## On the minimum direct gap and lattice parameter a of crystals of the CdI2 type

What follows is a table of 14 crystals of the CdI2 type together with their minimum direct gap and lattice parameter a. The values are not measured but calculated, using PBE+D3(BJ) as implemented in VASP.

\begin{tabular}{lrr}
\hline
crystal & minimum direct gap (eV) & a (Å) \\
\hline
HfSe2 & 1.382 & 3.7140 \\
MgF2 & 6.799 & 3.0876 \\
BaI2 & 3.914 & 5.1059 \\
SnS2 & 1.738 & 3.6673 \\
CaBr2 & 4.655 & 4.2177 \\
HfS2 & 1.801 & 3.5981 \\
SiS2 & 1.972 & 3.2655 \\
TiO2 & 2.594 & 2.9777 \\
CdI2 & 2.531 & 4.2439 \\
HfO2 & 4.920 & 3.2271 \\
BeCl2 & 6.278 & 3.2307 \\
PtO2 & 1.905 & 3.1465 \\
SiSe2 & 1.125 & 3.4732 \\
PbI2 & 2.183 & 4.5587 \\
\hline
\end{tabular}

The minimum direct gap and the lattice parameter a of these crystals do not appear to be related in any clear way. The lattice parameters a range from 2.9777 Å for TiO2 up to 5.1059 Å for BaI2. The lattice parameter a increases throughout the series HfO2 3.2271 Å, HfS2 3.5981 Å, HfSe2 3.7140 Å, in which one element descends its group of the periodic table. Among the 3 crystals that contain iodine, the lattice parameter a is 4.6362 Å on average, while the remaining crystals give a mean of 3.4187 Å.